Data on crystals of space group P-6m2: Fermi velocity and formation energy

The Fermi velocity and formation energy of the 12 crystals of space group P-6m2 in the following table are calculated values, obtained with PBE as implemented in Quantum ESPRESSO. Unlike the other columns, the mean atomic mass is derived from the formula rather than calculated.

| crystal | mean Fermi velocity (×10⁵ m/s) | formation energy (eV/atom) | mean atomic mass (u) |
|---|---|---|---|
| SrPbP | 6.56 | −0.4431 | 108.6 |
| CaPbP | 6.17 | −0.3260 | 92.8 |
| Cu2TeSe | 6.16 | 0.0043 | 83.4 |
| BaPbP | 5.92 | −0.5425 | 125.2 |
| Cd2BiBr | 5.50 | −0.1674 | 128.4 |
| NiCu3 | 5.30 | 0.0175 | 62.3 |
| LaAlSi | 4.22 | −0.6733 | 64.7 |
| LaZnAg | 3.97 | −0.3463 | 104.1 |
| ZrTiGe2 | 3.72 | −0.6157 | 71.1 |
| AlGaSbN | 3.70 | 0.7700 | 58.1 |
| LiInAsCl | 2.26 | −0.4091 | 58.0 |
| Ti2IN | 2.22 | −0.4780 | 59.2 |

Among the entries, SrPbP has the highest Fermi velocity at 6.56 ×10⁵ m/s, while Ti2IN has the lowest, at 2.22 ×10⁵ m/s. In general, a higher Fermi velocity goes along with a higher mean atomic mass in this set. This is not without exceptions. CaPbP, whose Fermi velocity of 6.17 ×10⁵ m/s is higher than that of Cd2BiBr (5.50 ×10⁵ m/s), has a mean atomic mass of 92.8 u, which is lower than the 128.4 u of Cd2BiBr. The series CaPbP 6.17 ×10⁵ m/s, SrPbP 6.56 ×10⁵ m/s, BaPbP 5.92 ×10⁵ m/s shows no steady trend in the Fermi velocity down the group. Among the 3 crystals that contain phosphorus, the Fermi velocity averages 6.22 ×10⁵ m/s, whereas the others give a mean of 4.12 ×10⁵ m/s.